For this exercise, the band gap, Young's modulus, minimum optical phonon frequency and maximum zone-centre phonon frequency without LO shift of 7 crystals of space group Imm2 that contain nitrogen were calculated with r2SCAN, using the unnamed plane-wave code, and collected in the table below.

```json
[
  {"crystal": "TaVN2", "band gap (eV)": 0.0, "Young's modulus (GPa)": 616.0, "min. optical phonon at Γ (cm⁻¹)": 282.89, "max. phonon at Γ, no LO shift (cm⁻¹)": 664.5},
  {"crystal": "VMoN2", "band gap (eV)": 0.0, "Young's modulus (GPa)": 588.5, "min. optical phonon at Γ (cm⁻¹)": 262.17, "max. phonon at Γ, no LO shift (cm⁻¹)": 642.5},
  {"crystal": "VWN2", "band gap (eV)": 0.0, "Young's modulus (GPa)": 609.5, "min. optical phonon at Γ (cm⁻¹)": 235.73, "max. phonon at Γ, no LO shift (cm⁻¹)": 654.5},
  {"crystal": "NbMoN2", "band gap (eV)": 0.0, "Young's modulus (GPa)": 528.8, "min. optical phonon at Γ (cm⁻¹)": 217.87, "max. phonon at Γ, no LO shift (cm⁻¹)": 578.1},
  {"crystal": "TaNbN2", "band gap (eV)": 0.0, "Young's modulus (GPa)": 617.6, "min. optical phonon at Γ (cm⁻¹)": 194.16, "max. phonon at Γ, no LO shift (cm⁻¹)": 595.8},
  {"crystal": "ScGa2N3", "band gap (eV)": 2.8, "Young's modulus (GPa)": 182.3, "min. optical phonon at Γ (cm⁻¹)": 170.29, "max. phonon at Γ, no LO shift (cm⁻¹)": 647.4},
  {"crystal": "Ga2InN3", "band gap (eV)": 1.1, "Young's modulus (GPa)": 226.8, "min. optical phonon at Γ (cm⁻¹)": 129.41, "max. phonon at Γ, no LO shift (cm⁻¹)": 665.2}
]
```

When the crystals were compared by Young's modulus and by band gap, a higher Young's modulus was mostly matched by a smaller band gap. Averaged over the 3 crystals that contain vanadium, the Young's modulus was 604.7 GPa. The remaining crystals averaged 388.9 GPa. Of all entries, TaNbN2 had the highest Young's modulus (617.6 GPa) and ScGa2N3 the lowest Young's modulus (182.3 GPa).